## Crystals of space group Fm-3m that contain oxygen: computed band gaps

The table lists the band gaps of 6 crystals of space group Fm-3m that contain oxygen, which we calculate with PBEsol0 in VASP 6.6.1. A relaxation with r2SCAN precedes these calculations and fixes the structures. The formula fixes the mean atomic mass, so this column is not a calculated result.

| crystal | mean atomic mass (u) | band gap (eV) |
|---|---|---|
| Ca2MgWO6 | 38 | 4.9 |
| Sr2TiSnO6 | 44 | 5.5 |
| Ba2TiSnO6 | 54 | 5.3 |
| Ba2MgWO6 | 58 | 5.0 |
| Ba2ZrPbO6 | 67 | 4.5 |
| MgWPb2O6 | 72 | 4.4 |

The table shows a tendency for the band gap to decrease as the mean atomic mass increases. Ba2TiSnO6 departs from this tendency. Its mean atomic mass is higher than that of Ca2MgWO6 (54 u against 38 u), but its band gap is larger (5.3 eV against 4.9 eV). Sr2TiSnO6 gives the largest band gap, 5.5 eV. At the other end, MgWPb2O6 gives 4.4 eV.

These results say nothing about whether all the crystals can be made. Some of them have never left the page.